**Titanium-doped crystals: change in volume per atom and distance to the site's neighbours**

This table gives change in volume per atom and distance to the site's neighbours for 9 titanium-doped crystals. They were computed in MACE at the MACE-MPA-0+D3(BJ) level.

```
crystal      crystal structure                      defect  change in volume (%)  mean distance to neighbours (Å)
Zn2AlCuS4                I-42m  Ti-doped, cell of 40 atoms                 0.177                             2.29
AlAgS2                   I-42d  Ti-doped, cell of 32 atoms                 0.459                             2.29
Sb2SeSI2                P2_1/m  Ti-doped, cell of 24 atoms                −0.277                             2.37
Sb2S3                     Pnma  Ti-doped, cell of 40 atoms                −1.741                             2.38
Al3As2P                   Imm2  Ti-doped, cell of 30 atoms                 0.025                             2.43
WMoSe2S2                  P3m1  Ti-doped, cell of 24 atoms                 0.021                             2.46
K2NaGaAs2                 C2/c  Ti-doped, cell of 24 atoms                −1.035                             2.51
Al2In2Sb3As               Pmm2  Ti-doped, cell of 32 atoms                −1.022                             2.60
InSe                       R3m  Ti-doped, cell of 28 atoms                −4.984                             2.61
```

A larger change in volume per atom is, as a rule, accompanied by a smaller distance to the site's neighbours. The tendency does not hold for Ti-doped Al3As2P and Ti-doped Sb2SeSI2. Although the change in volume per atom of Ti-doped Al3As2P, 0.025 %, is larger than that of Ti-doped Sb2SeSI2, −0.277 %, its distance to the site's neighbours of 2.43 Å is larger than the 2.37 Å of Ti-doped Sb2SeSI2. The 4 crystals that contain aluminium have a mean change in volume per atom of −0.090 %, the others one of −1.603 %. The largest change in volume per atom in the table belongs to Ti-doped AlAgS2, at 0.459 %, and the smallest to Ti-doped InSe, at −4.984 %.